For 8 crystals of space group P-6m2, the table shows the elastic constant C44 and bulk modulus. These were obtained from PBE calculations in the unnamed plane-wave code.

```json
[
  {"crystal": "Al4P2S3", "C44 (GPa)": 7, "bulk modulus (GPa)": 80},
  {"crystal": "HfNbN2", "C44 (GPa)": 131, "bulk modulus (GPa)": 282},
  {"crystal": "SiC", "C44 (GPa)": 106, "bulk modulus (GPa)": 192},
  {"crystal": "Mn6PtIr", "C44 (GPa)": 160, "bulk modulus (GPa)": 281},
  {"crystal": "HfTaN2", "C44 (GPa)": 139, "bulk modulus (GPa)": 293},
  {"crystal": "HfVN2", "C44 (GPa)": 107, "bulk modulus (GPa)": 270},
  {"crystal": "MgZnO2", "C44 (GPa)": 82, "bulk modulus (GPa)": 131},
  {"crystal": "CuAuSn2", "C44 (GPa)": 39, "bulk modulus (GPa)": 75}
]
```

The table shows a link between the two properties. A higher elastic constant C44 mostly comes with a higher bulk modulus. Mn6PtIr does not fit the pattern when set beside HfNbN2. Its elastic constant C44 is higher (160 GPa against 131 GPa). Its bulk modulus is lower (281 GPa against 282 GPa).

The mean elastic constant C44 is 126 GPa for the 3 crystals that contain hafnium. It is 79 GPa for the remaining crystals. Of all crystals in the table, Mn6PtIr has the highest elastic constant C44, at 160 GPa. The lowest elastic constant C44 belongs to Al4P2S3, at 7 GPa. Consider HfVN2 107 GPa, HfNbN2 131 GPa, HfTaN2 139 GPa. Only one element changes, going down its group. The elastic constant C44 grows each time.